Below are the density of states near the Fermi level and defect formation energy of 17 point defects in crystals that contain copper. None of these numbers comes from experiment. They were all calculated in VASP at the PBEsol level.

| crystal | crystal structure | defect | DOS within 0.4 eV of the Fermi level (states/eV per atom) | defect formation energy (eV) |
|---|---|---|---|---|
| Nb2AlCu | Pmmm | Nb-on-Cu antisite, cell of 32 atoms | 0.652 | 0.30 |
| AlCu6Sn | Pmm2 | Al vacancy, cell of 31 atoms | 0.311 | 2.35 |
| AlCoCu2 | R-3m | Cu vacancy, cell of 35 atoms | 0.705 | 1.28 |
| Al4Cu | Immm | Cu vacancy, cell of 34 atoms | 0.410 | 0.78 |
| AlNiCu | P3m1 | Ni-on-Cu antisite, cell of 27 atoms | 0.597 | -0.29 |
| Ba2CuHgO4 | P4/mmm | Hg vacancy, cell of 31 atoms | 0.283 | 1.50 |
| Al4CuPt | P4/mmm | Pt interstitial, cell of 25 atoms | 0.329 | -2.25 |
| LuCu5 | I-4m2 | Lu-on-Cu antisite (6-fold site), −2% biaxial strain in the (001) plane, cell of 24 atoms | 0.395 | 2.74 |
| Al3CuPt | P3m1 | Al-on-Cu antisite, cell of 30 atoms | 0.251 | 1.39 |
| Cu2Pt | I4/mmm | Pt-on-Cu antisite, cell of 27 atoms | 0.508 | -0.10 |
| CuPtSn2 | P-6m2 | Cu vacancy, cell of 31 atoms | 0.394 | 0.55 |
| Al2Cu | antifluorite | Al-on-Cu antisite, cell of 24 atoms | 0.271 | 0.75 |
| CuAu3 | Cu3Au type | Cu vacancy, cell of 31 atoms | 0.280 | 0.34 |
| Al4CuRu | I422 | Cu-on-Ru antisite, cell of 24 atoms | 0.463 | 1.22 |
| Al3Cu2 | C2/m | Al-on-Cu antisite, cell of 35 atoms | 0.306 | 0.66 |
| ZrCu4Ag | F-43m | Cu-on-Zr antisite, cell of 24 atoms | 0.475 | 2.14 |
| MgCu2 | cubic Laves | O interstitial, cell of 25 atoms | 0.342 | -1.93 |

Look at the defect formation energy and density of states near the Fermi level columns side by side. No clear trend appears in this set. Start with the extremes. The Lu-on-Cu antisite in LuCu5 has the highest defect formation energy in the table, at 2.74 eV. The Pt interstitial in Al4CuPt has the lowest, at -2.25 eV.

We treat neutral defects only. Their energies assume the atoms come from, or go to, the pure elements.